# Calculated density and mean nearest-neighbour distance of crystals of space group Fm-3m that contain silver

We calculate the density and mean nearest-neighbour distance of 7 crystals of space group Fm-3m that contain silver with LDA, using VASP, and collect the values in the table below.

```
crystal    density (g/cm³)  mean nearest-neighbour distance (Å)
AlAg3                 9.23                                2.736
Cs2AgBiF6             6.10                                2.441
LiAg7                10.03                                2.814
Mn6GaAgN2             8.67                                2.011
Cs2YAgF6              5.30                                2.363
Ag3Sn                10.37                                2.844
Li3Ag                 3.53                                2.699
```

The mean nearest-neighbour distance ranges from 2.011 Å for Mn6GaAgN2 to 2.844 Å for Ag3Sn. On the whole, the mean nearest-neighbour distance rises with the density, with some exceptions. An exception is Mn6GaAgN2: its density of 8.67 g/cm³ is higher than that of Li3Ag (3.53 g/cm³), while its mean nearest-neighbour distance of 2.011 Å is smaller than that of Li3Ag (2.699 Å).